## Calculated band gaps for crystals that contain antimony

The table lists the band gaps of 6 crystals that contain antimony, calculated with PBE+D3(BJ) in CP2K 2026.2. All structures had previously been relaxed with PBE. Mean atomic masses are taken from the chemical formulas, not from the calculations.

```
crystal            mean atomic mass (u)  band gap (eV)
In8Sb4AsP3 (P3m1)                  98.3           0.00
AlInSbN (R3m)                      69.4           0.00
GaInB6Sb8 (Amm2)                   76.5           0.00
AlGaSbAs (Cm)                      73.3           0.32
B4Sb2AsP (P-42m)                   49.1           0.82
KSbS2 (C2/c)                       56.2           1.60
```

Ranked by mean atomic mass, the crystals largely fall in the reverse order in band gap, but the match is not exact. The tendency does not hold for AlGaSbAs and AlInSbN. Although AlGaSbAs has a higher mean atomic mass (73.3 u against 69.4 u), its band gap is larger (0.32 eV against 0.00 eV).